Formation energy, lattice parameter a and density of crystals of space group P3m1 that contain sulfur

For this part of the report we calculated the formation energy, lattice parameter a and density of 9 crystals of space group P3m1 that contain sulfur using rev-vdW-DF2 in Quantum ESPRESSO, and the results are collected in the table.

| crystal | formation energy (eV/atom) | a (Å) | density (g/cm³) |
|---|---|---|---|
| TiSeS | -1.341 | 3.45 | 4.33 |
| GaGe2SbS5 | -0.417 | 3.77 | 4.42 |
| Cu2SnPbS5 | -0.285 | 3.71 | 5.81 |
| TaPtSnS6 | -0.692 | 3.54 | 6.19 |
| W2Sn3Se5S5 | -0.358 | 3.60 | 6.29 |
| Mo4TeSe5S2 | -0.686 | 3.30 | 6.57 |
| Mo4Te5SeS2 | -0.427 | 3.42 | 7.07 |
| Mo2Te3S | -0.397 | 3.45 | 7.15 |
| Re2W2Se7S | -0.383 | 3.29 | 9.13 |

The largest lattice parameter a we found belongs to GaGe2SbS5, at 3.77 Å. The smallest belongs to Re2W2Se7S, at 3.29 Å. Most of the time, the crystals whose density is higher are the ones whose lattice parameter a is smaller. One case that goes against this is W2Sn3Se5S5 compared with TiSeS. With a density of 6.29 g/cm³ against 4.33 g/cm³, W2Sn3Se5S5 has the higher density, but its lattice parameter a of 3.60 Å is larger than the 3.45 Å of TiSeS. We split the table into the 5 crystals that contain selenium and the others. The mean lattice parameter a is 3.41 Å for the first group and 3.62 Å for the second.